Mean nearest-neighbour distance and surface energy of films with (10-10) faces

Here are the mean nearest-neighbour distance and surface energy I got for 12 films with (10-10) faces. All values were calculated in the chgnet package with CHGNet 0.3.0.

```
crystal	crystal structure	film	mean nearest-neighbour distance (Å)	surface energy (J/m²)
Y(10-10)	hcp	15.6 Å	3.50	0.65
MnPdTe2(10-10)	P-3m1	3.6 Å	2.74	0.19
ZrN(10-10)	NiAs type	8.2 Å	2.25	0.96
CrAg2O2(10-10)	P-3m1	7.6 Å	2.08	0.73
CoPdO2(10-10)	R-3m	6.6 Å	1.90	0.91
Ag(10-10)	P6_3/mmc	5.1 Å	2.86	0.51
VP(10-10)	NiAs type	8.1 Å	2.35	0.81
ZnS(10-10)	P6_3mc	7.8 Å	2.26	0.64
ZrHfN2(10-10)	R-3m	3.7 Å	2.13	1.39
InN(10-10)	wurtzite	12.3 Å	2.15	0.65
Al(10-10)	hcp	19.7 Å	2.81	0.42
PdTe2(10-10)	CdI2 type	10.6 Å	2.69	0.17
```

In terms of surface energy, ZrHfN2(10-10) was at the top with 1.39 J/m² and PdTe2(10-10) at the bottom with 0.17 J/m². Crystals with a larger mean nearest-neighbour distance mostly had a lower surface energy. One exception was Y(10-10): its mean nearest-neighbour distance was larger than that of PdTe2(10-10) (3.50 Å against 2.69 Å), yet its surface energy was higher (0.65 J/m² against 0.17 J/m²).